### Tabulated mean nearest-neighbour distance and minimum direct gap for films with (0001) faces

Calculated values of the mean nearest-neighbour distance and minimum direct gap are given below for 6 films with (0001) faces. They were obtained with PBEsol, using CP2K.

```
crystal      crystal structure    film  mean nearest-neighbour distance (Å)  minimum direct gap (eV)
Al2O3(0001)               R-3c  10.8 Å                                1.816                     4.92
GeO2(0001)              P3_221  11.4 Å                                1.757                     3.58
AlN(0001)             P6_3/mmc  12.6 Å                                1.915                     3.51
Ga2O3(0001)               R-3c   9.0 Å                                1.892                     2.71
Te(0001)                P3_121   6.0 Å                                3.078                     0.98
Rh2S3(0001)               R-3c  10.6 Å                                2.277                     0.50
```

At one end of the range lies Te(0001), with a mean nearest-neighbour distance of 3.078 Å, and at the other end lies GeO2(0001), with a mean nearest-neighbour distance of 1.757 Å. Crystals with a larger minimum direct gap tend to have a smaller mean nearest-neighbour distance. An exception is provided by Al2O3(0001) and GeO2(0001). The minimum direct gap is larger for Al2O3(0001), at 4.92 eV compared with 3.58 eV, yet the mean nearest-neighbour distance of Al2O3(0001) is larger, at 1.816 Å compared with 1.757 Å.